# Crystals of space group R-3m that contain tellurium: volume per atom and elastic constant C12

This table lists the volume per atom and elastic constant C12 of 10 crystals of space group R-3m that contain tellurium, which I calculated with PBEsol in VASP 6.6.1.

```
crystal  volume per atom (Å³)  C12 (GPa)
RbBiTe2                  37.8         14
LuTlTe2                  32.0         17
KScTe2                   31.4         18
InBiTe2                  32.2         18
ScAuTe2                  31.4         22
Bi4Te3                   33.7         23
SrMgTe2                  30.7         27
CdPbTe2                  30.1         35
Sc2GeTe                  22.5         42
Ga2TeS                   20.8         54
```

Crystals with a higher elastic constant C12 mostly have a smaller volume per atom. Compare Bi4Te3 with KScTe2. With 23 GPa against 18 GPa, Bi4Te3 has a higher elastic constant C12, yet its volume per atom of 33.7 Å³ is larger than the 31.4 Å³ of KScTe2. Of the crystals in the table, 3 contain bismuth. Their mean volume per atom is 34.6 Å³, while the others average 28.4 Å³.